Crystals that contain tin and their elastic constant C33 and Poisson's ratio

Each row is one of 15 crystals that contain tin. The columns give the elastic constant C33 and Poisson's ratio. These are calculated values (GFN1-xTB, tblite 0.8.0).

| crystal | C33 (GPa) | Poisson's ratio |
|---|---|---|
| GeSnC12 (R3m) | 713.79 | 0.274 |
| Si5SnC6 (P3m1) | 425.43 | 0.244 |
| Si6Ge7Sn (R3) | 137.66 | 0.290 |
| Si5Ge3Sn2 (R3m) | 136.54 | 0.311 |
| Si7GeSn2 (R3m) | 135.13 | 0.321 |
| Si3Ge4Sn2C (R3m) | 131.63 | 0.363 |
| Si5Ge4Sn3 (P3m1) | 131.49 | 0.306 |
| Ge5Sn2C (P3m1) | 131.12 | 0.405 |
| SiGe4Sn (P3m1) | 123.86 | 0.316 |
| Si4Ge7Sn3 (R3m) | 122.90 | 0.313 |
| SiSn (P-3m1) | 118.67 | 0.372 |
| Si2Sn (I-4m2) | 107.13 | 0.325 |
| Si3Sn7 (R3m) | 100.96 | 0.351 |
| Ge4Sn (I-4m2) | 96.50 | 0.317 |
| SiGeSn2 (P-4m2) | 84.05 | 0.389 |

As a rule, a higher Poisson's ratio comes with a lower elastic constant C33. There may be exceptions. Not all crystals follow it. Ge5Sn2C has a higher Poisson's ratio than Ge4Sn, 0.405 versus 0.317. Its elastic constant C33, however, is higher: 131.12 GPa versus 96.50 GPa. The Poisson's ratio spans from 0.244 for Si5SnC6 to 0.405 for Ge5Sn2C.